Comparing mean nearest-neighbour distance, surface energy and minimum direct gap across films that contain germanium

I calculated the mean nearest-neighbour distance, surface energy and minimum direct gap of 11 films that contain germanium with r2SCAN. The program used was VASP. The results are collected in the table.

```
crystal             crystal structure    film  mean nearest-neighbour distance (Å)  surface energy (J/m²)  minimum direct gap (eV)
Ge3Sn2Te4Se(11-20)                R3m   8.5 Å                               2.7581                   0.24                    1.005
Ga2GeS(110)                     I-42d  15.8 Å                               2.4048                   0.67                    1.280
MgGeN2(11-20)                     R3m   9.6 Å                               1.8530                   1.29                    1.065
ZrSiGe2O8(100)                   Cmmm   9.3 Å                               1.8298                   1.12                    1.472
GeSnO4(010)                      Cmmm  10.0 Å                               1.9299                   1.38                    1.547
TiGeO4(001)                    P2_1/c   4.9 Å                               1.8073                   1.19                    2.906
Si2GeSnC2(11-20)                 P3m1   3.5 Å                               1.9260                   0.88                    1.153
SiGeO4(110)                    I4_1md   6.5 Å                               1.7573                   1.22                    3.724
Al4GeO8(001)                     C2/m  15.1 Å                               1.7830                   1.74                    2.779
CdGeO3(11-20)                    R-3c   7.9 Å                               1.9284                   1.03                    1.498
Ge6TeSe5(010)                      Cm  17.8 Å                               2.5472                   0.30                    0.817
```

The table spans values of the minimum direct gap from 0.817 eV to 3.724 eV. The top value is found for SiGeO4(110). The bottom value is found for Ge6TeSe5(010). The columns for mean nearest-neighbour distance and minimum direct gap show a trend. The minimum direct gap mostly decreases as the mean nearest-neighbour distance increases.

One exception can be seen when GeSnO4(010) is compared with MgGeN2(11-20). GeSnO4(010) has the larger mean nearest-neighbour distance, 1.9299 Å against 1.8530 Å. But its minimum direct gap is larger, 1.547 eV against 1.065 eV. The mean minimum direct gap differs between two groups. It is 2.321 eV for the 6 crystals that contain oxygen. It is 1.064 eV for the others. The mean nearest-neighbour distance of ZrSiGe2O8(100) (1.8298 Å) is almost equal to that of TiGeO4(001) (1.8073 Å). Yet the minimum direct gap differs clearly, with 1.472 eV for ZrSiGe2O8(100) and 2.906 eV for TiGeO4(001).